Calculated band gap, formation energy and mean nearest-neighbour distance of crystals that contain lanthanum

For 6 crystals that contain lanthanum, the band gap, formation energy and mean nearest-neighbour distance were calculated with r2SCAN using the unnamed plane-wave code, and the results are collected in the table below. Note on the mean atomic mass: it follows from the composition and is not an output of the calculations.

```
crystal        structure  band gap (eV)  formation energy (eV/atom)  mean atomic mass (u)  mean nearest-neighbour distance (Å)
NaLiLa2Ti4O12     I4/mmm            2.4                       −3.31                 34.56                                2.079
BaNaLaTeO6         F-43m            3.6                       −2.41                 52.28                                2.134
LaAgO2          I4_1/amd            0.7                       −2.31                 69.69                                2.418
LaSc2S4I          P4/mmm            1.0                       −2.07                 60.50                                2.611
La2InNi2          P4/mbm            0.0                       −0.44                102.01                                2.797
LaYAl6             P-6m2            0.0                       −0.47                 48.71                                2.848
```

The mean nearest-neighbour distance and the band gap broadly move in opposite directions: crystals with a larger mean nearest-neighbour distance mostly show a smaller band gap. For BaNaLaTeO6 and NaLiLa2Ti4O12 the pattern is reversed: BaNaLaTeO6 has the larger mean nearest-neighbour distance (2.134 Å vs 2.079 Å) but the larger band gap (3.6 eV vs 2.4 eV). Averaged over the 3 crystals that contain oxygen, the band gap is 2.2 eV. The remaining crystals average 0.3 eV. These results say nothing about whether every crystal listed can actually be made. Some are known only as calculated structures.